Electron affinity, ionisation energy and band gap of sheets that contain tellurium

The electron affinity, ionisation energy and band gap given here for 8 sheets that contain tellurium are results of rSCAN calculations carried out with VASP 6.6.1.

| crystal | electron affinity (eV) | ionisation energy (eV) | band gap (eV) |
|---|---|---|---|
| ZrTe2 | 5.2 | 6.0 | 0.750 |
| BiSb3Te3Se3 | 4.7 | 5.4 | 0.716 |
| CdBiSbTe4 | 4.5 | 5.3 | 0.821 |
| PtTe2 | 4.1 | 5.0 | 0.838 |
| MnBiSbTe4 | 4.1 | 4.9 | 0.866 |
| InTe | 3.9 | 5.7 | 1.804 |
| WTe2 | 3.8 | 4.9 | 1.117 |
| GaTe | 3.8 | 5.5 | 1.761 |

Where the band gap is larger, the electron affinity is usually smaller. InTe does not follow this tendency. Compared with WTe2, it has the larger band gap (1.804 eV against 1.117 eV), but the larger electron affinity (3.9 eV against 3.8 eV).